Calculated lattice parameter b, lattice parameter a and Young's modulus of crystals of space group Pmc2_1 that contain germanium

The table lists the lattice parameter b, lattice parameter a and Young's modulus of 6 crystals of space group Pmc2_1 that contain germanium. All values were calculated with PBEsol in the unnamed plane-wave code.

```
crystal,b (Å),a (Å),Young's modulus (GPa)
Th2SiGe,5.861,4.200,103
PdPtSiGe,6.089,3.582,173
NiPdSiGe,5.912,3.433,193
NiIrGe2,5.969,3.520,196
PdIrGe2,6.202,3.629,203
PtIrSiGe,6.083,3.617,239
```

Th2SiGe has the largest lattice parameter a, at 4.200 Å, and NiPdSiGe the smallest, at 3.433 Å. No clear relation between the Young's modulus and the lattice parameter a is apparent in these data. For the 3 crystals that contain palladium, the mean lattice parameter a is 3.548 Å, against 3.779 Å for the rest.